The density, mean nearest-neighbour distance and band gap of 9 crystals that contain tin are listed below. They were computed with VASP 6.6.1, using PBEsol+U. The column with the mean atomic mass is not a computed result. It is derived from the formula.

```json
[
  {"crystal": "HfSnO4", "structure": "Cmmm", "density (g/cm³)": 8.130, "mean nearest-neighbour distance (Å)": 2.07, "band gap (eV)": 2.30, "mean atomic mass (u)": 60.2},
  {"crystal": "HfSnO4", "structure": "I4_1md", "density (g/cm³)": 8.111, "mean nearest-neighbour distance (Å)": 2.07, "band gap (eV)": 2.23, "mean atomic mass (u)": 60.2},
  {"crystal": "HfSn3O8", "structure": "Cmmm", "density (g/cm³)": 7.463, "mean nearest-neighbour distance (Å)": 2.07, "band gap (eV)": 1.82, "mean atomic mass (u)": 55.2},
  {"crystal": "HfSi2SnO8", "structure": "Immm", "density (g/cm³)": 6.633, "mean nearest-neighbour distance (Å)": 1.84, "band gap (eV)": 2.50, "mean atomic mass (u)": 40.1},
  {"crystal": "GeSnO4", "structure": "Cmmm", "density (g/cm³)": 6.484, "mean nearest-neighbour distance (Å)": 1.94, "band gap (eV)": 0.83, "mean atomic mass (u)": 42.6},
  {"crystal": "Cu2SnO4", "structure": "I-42m", "density (g/cm³)": 6.100, "mean nearest-neighbour distance (Å)": 1.93, "band gap (eV)": 0.00, "mean atomic mass (u)": 44.3},
  {"crystal": "Sn2TeS", "structure": "P4/mmm", "density (g/cm³)": 5.951, "mean nearest-neighbour distance (Å)": 3.03, "band gap (eV)": 0.00, "mean atomic mass (u)": 99.3},
  {"crystal": "VSnO4", "structure": "Cmmm", "density (g/cm³)": 5.850, "mean nearest-neighbour distance (Å)": 1.95, "band gap (eV)": 1.62, "mean atomic mass (u)": 38.9},
  {"crystal": "ScVSn2O6", "structure": "P4/mmm", "density (g/cm³)": 5.812, "mean nearest-neighbour distance (Å)": 2.07, "band gap (eV)": 0.00, "mean atomic mass (u)": 42.9}
]
```

Most crystals with a larger mean nearest-neighbour distance also have a higher mean atomic mass. The rule is not strict. Compare VSnO4 with Cu2SnO4. The mean nearest-neighbour distance is larger for VSnO4 (1.95 Å) than for Cu2SnO4 (1.93 Å). Still, the mean atomic mass of VSnO4 is lower, at 38.9 u against 44.3 u.